**Elastic constant C44, density, elastic constant C13 and elastic constant C33 of crystals of space group I4/mmm that contain gold**

For 8 crystals of space group I4/mmm that contain gold, elastic constant C44, density, elastic constant C13 and elastic constant C33 were calculated with PBEsol using Quantum ESPRESSO. The results are given below.

| crystal | C44 (GPa) | density (g/cm³) | C13 (GPa) | C33 (GPa) |
|---|---|---|---|---|
| HfAu2 | 72 | 17.720 | 138 | 313 |
| ZrAu2 | 69 | 14.744 | 129 | 294 |
| Hf2Au | 84 | 15.496 | 124 | 190 |
| AuPdSn | 16 | 12.636 | 107 | 230 |
| ScAu2 | 65 | 13.659 | 102 | 258 |
| CuAuSn | 36 | 11.855 | 94 | 182 |
| AgAuSn | 28 | 11.955 | 87 | 135 |
| YAu2 | 40 | 13.266 | 86 | 225 |

On the whole, density follows elastic constant C44. Entries with a higher elastic constant C44 mostly show a higher density. Compare CuAuSn (elastic constant C44 36 GPa, density 11.855 g/cm³) with AuPdSn (elastic constant C44 16 GPa, density 12.636 g/cm³). Here the crystal with the higher elastic constant C44 has the lower density.